Calculations with VASP 6.6.1 at the PBEsol level supply the density of states near the Fermi level and surface energy of the 8 films with (11-20) faces that contain nitrogen assembled in the table.

| crystal | crystal structure | film | DOS within 0.2 eV of the Fermi level (states/eV per atom) | surface energy (J/m²) |
|---|---|---|---|---|
| Re3N(11-20) | P-6m2 | 4.2 Å | 1.097 | 3.975 |
| NbMoN2(11-20) | P-6m2 | 5.8 Å | 0.638 | 2.541 |
| Zr2HfNbN4(11-20) | P-6m2 | 6.2 Å | 0.542 | 2.667 |
| TiNbCN(11-20) | P3m1 | 8.9 Å | 0.480 | 2.619 |
| Ti3AlN4(11-20) | P3m1 | 4.8 Å | 0.366 | 1.703 |
| Al2PN(11-20) | R-3m | 4.7 Å | 0.314 | 1.208 |
| InBSbN(11-20) | R3m | 9.0 Å | 0.286 | 0.579 |
| Al2InAsN2(11-20) | P3m1 | 8.7 Å | 0.066 | 0.594 |

Taken together, the entries show the density of states near the Fermi level growing with the surface energy in most cases, so that a higher surface energy mostly goes with a higher density of states near the Fermi level. One pair that goes against it is Zr2HfNbN4(11-20) and NbMoN2(11-20). Although Zr2HfNbN4(11-20) has the higher surface energy, 2.667 J/m² compared with 2.541 J/m², its density of states near the Fermi level of 0.542 states/eV per atom is lower than the 0.638 states/eV per atom of NbMoN2(11-20). The highest density of states near the Fermi level in the set belongs to Re3N(11-20) (1.097 states/eV per atom), and the lowest to Al2InAsN2(11-20) (0.066 states/eV per atom). Those 3 crystals in the table that contain aluminium show a mean density of states near the Fermi level of 0.249 states/eV per atom, the rest one of 0.609 states/eV per atom.